Table of formation energy and mean nearest-neighbour distance for crystals that contain tungsten

Below are the formation energy and mean nearest-neighbour distance of 9 crystals that contain tungsten. The values come from PBE calculations done in the unnamed code, not from measurement.

```
crystal   structure  formation energy (eV/atom)  mean nearest-neighbour distance (Å)
CrAl10W        P312                     −0.1297                                2.718
TiV2WO10     Pmn2_1                     −2.3439                                1.745
Ta3WSi8        Immm                     −0.3908                                2.666
Cr3WO8           Pm                     −1.9161                                1.904
NiPdW2         Pmmm                      0.1045                                2.629
Nb4WSi5        R-3m                     −0.0743                                2.548
TiW2           Cmmm                     −0.0388                                2.707
WN         P6_3/mmc                     −0.1786                                2.177
VWSi2        Pmc2_1                     −0.2264                                2.459
```

In most cases, the crystal with the larger mean nearest-neighbour distance also has the higher formation energy. Compare CrAl10W and NiPdW2: CrAl10W has a larger mean nearest-neighbour distance, 2.718 Å against 2.629 Å, and still its formation energy of −0.1297 eV/atom is lower than the 0.1045 eV/atom of NiPdW2. The largest mean nearest-neighbour distance belongs to CrAl10W, at 2.718 Å. The smallest belongs to TiV2WO10, at 1.745 Å.